# Computed values for crystals of two elements: elastic constant C12, estimated Vickers hardness and volume per atom

The table lists the elastic constant C12, estimated Vickers hardness and volume per atom of 12 crystals of two elements, calculated with GFN1-xTB in tblite.

| crystal | C12 (GPa) | estimated Vickers hardness (GPa) | volume per atom (Å³) |
|---|---|---|---|
| Si5Sn3 (P-4m2) | 41 | 4.2 | 25.677 |
| Si2Sn (P3m1) | 43 | 4.6 | 25.187 |
| AlAs (Pa-3) | 43 | 5.4 | 19.387 |
| AlAs (wurtzite) | 54 | 4.1 | 21.690 |
| SiSn (P6_3mc) | 55 | 3.1 | 27.537 |
| Si3Ge5 (P-43m) | 56 | 5.7 | 23.416 |
| Si9Sn (I-4) | 56 | 6.6 | 22.701 |
| SiSn5 (P-3m1) | 57 | 2.4 | 31.911 |
| Ge7C5 (R3) | 73 | 11.1 | 14.512 |
| BP (zinc blende) | 92 | 20.4 | 11.969 |
| BN (zinc blende) | 209 | 54.3 | 5.890 |
| SiC7 (P-43m) | 251 | 42.7 | 6.961 |

No crystal in the table has a volume per atom above that of SiSn5, which is 31.911 Å³, and none has one below that of BN, which is 5.890 Å³. As a tendency, a higher estimated Vickers hardness goes with a smaller volume per atom. A few crystals may depart from it. An exception can be seen in Si2Sn and AlAs (wurtzite). With an estimated Vickers hardness of 4.6 GPa against 4.1 GPa, Si2Sn has the higher estimated Vickers hardness, and still its volume per atom is larger: 25.187 Å³ against 21.690 Å³ for AlAs (wurtzite). If we take only the 5 crystals that contain tin, the mean volume per atom is 26.603 Å³. The crystals outside this group give a mean of 14.832 Å³.